Point defects in crystals that contain gallium: maximum gap near the Fermi level and change in volume per atom

This table holds calculated maximum gap near the Fermi level and change in volume per atom for 15 point defects in crystals that contain gallium. The calculations used PBE and were run in the unnamed plane-wave code.

| crystal | crystal structure | defect | max. gap near the Fermi level (eV) | change in volume (%) |
|---|---|---|---|---|
| GaB5As6 | Cm | Se-doped, cell of 36 atoms | 0.233 | 0.34 |
| GaAs | zinc blende | Si-doped, cell of 32 atoms | 0.237 | −0.32 |
| GaInN2 | R-3m | Pb-doped, cell of 28 atoms | 0.304 | 2.49 |
| Al2Ga5As6P | R3m | Zn-doped, cell of 42 atoms | 0.413 | −0.15 |
| Ga2In3P5 | R3m | Mg-doped, cell of 30 atoms | 0.435 | −0.67 |
| GaCd2CuS4 | I-42m | Ag-doped, cell of 40 atoms | 0.519 | 1.42 |
| Ga6AsP5 | Cm | Si-doped, cell of 36 atoms | 0.547 | −0.65 |
| Ga2TeS2 | I4_1md | 12.5% As | 1.277 | −0.54 |
| Sc2GaInO6 | Cm | N-doped, cell of 30 atoms | 1.375 | 0.79 |
| Al2Ga3InN6 | Cm | O-doped, cell of 36 atoms | 1.452 | 0.95 |
| Al4GaP5 | Imm2 | Si-doped, cell of 30 atoms | 1.528 | −1.21 |
| Al2GaP3 | Cm | 12.5% Zn | 1.609 | −0.13 |
| ScAlGa4N6 | Cm | S-doped, cell of 36 atoms | 1.897 | 3.96 |
| ScGaIn2O6 | R3 | Si-doped, cell of 40 atoms | 2.070 | −0.33 |
| AlGaO3 | R-3 | 25% Zn | 3.111 | 2.63 |

For these crystals, the change in volume per atom and the maximum gap near the Fermi level appear unrelated. AlGaO3 with 25% Zn has the largest maximum gap near the Fermi level in the table, at 3.111 eV. Se-doped GaB5As6 has the smallest, at 0.233 eV. The 3 crystals that contain oxygen have a mean maximum gap near the Fermi level of 2.185 eV. The others have a mean of 0.871 eV.